For 9 crystals that contain sulfur, we calculated the elastic constant C44, Debye temperature, longitudinal speed of sound and effective hole mass with PBEsol+D3, using SIESTA. The results are collected in the table.

```
crystal,structure,C44 (GPa),elastic Debye temperature (K),longitudinal speed of sound (km/s),hole mass (mₑ)
MgCd3Se2S2,P3m1,10.44,188.0,4.11,0.32
In2HgS4,I-4,26.74,203.7,3.36,0.29
Mg3Te2S,I-4m2,18.09,209.1,4.31,0.47
Zn3Te2S,I-4m2,31.99,241.3,4.35,0.24
Li2CdSnS4,I-42m,20.76,253.0,4.31,0.53
Mg4TeS3,P3m1,11.63,266.2,5.18,0.46
Zn4TeS3,P3m1,19.76,281.9,4.79,0.28
ZnS,zinc blende,53.94,378.6,5.97,0.36
SrCaS2,P4/mmm,28.56,390.1,5.78,0.46
```

With 5.97 km/s, the longitudinal speed of sound of ZnS is the highest in this table. The longitudinal speed of sound of In2HgS4, 3.36 km/s, is the lowest. In most cases, the crystals whose Debye temperature is higher are also those whose longitudinal speed of sound is higher. One exception is In2HgS4, whose Debye temperature of 203.7 K is higher than the 188.0 K of MgCd3Se2S2, whilst its longitudinal speed of sound, 3.36 km/s, is lower than 4.11 km/s.